This table contains calculated densities for 16 crystals of space group I4/mmm. Method: BLYP+D3(BJ). Program: VASP 6.6.1. Mean atomic mass: obtained from the formula, not computed.

```
crystal  mean atomic mass (u)  density (g/cm³)
Rb                         85              1.8
SiO2                       20              1.9
Cs                        133              2.1
TiH2                       17              4.1
Ge                         73              5.1
BaO2                       56              5.4
CsAuBr3                   114              5.5
BaNi2P2                    63              5.8
Ga                         70              6.2
TlF                       112              6.8
In                        115              7.1
Sn                        119              7.2
Sb                        122              7.4
Cu                         64              9.4
WSi2                       80             10.0
HfH3                       45             11.1
```

The density is highest for HfH3 (11.1 g/cm³) and lowest for Rb (1.8 g/cm³). A relation between density and mean atomic mass cannot be made out from these values. BaO2 and CsAuBr3 have nearly the same density (5.4 g/cm³ and 5.5 g/cm³), but their mean atomic mass differs clearly: 56 u and 114 u.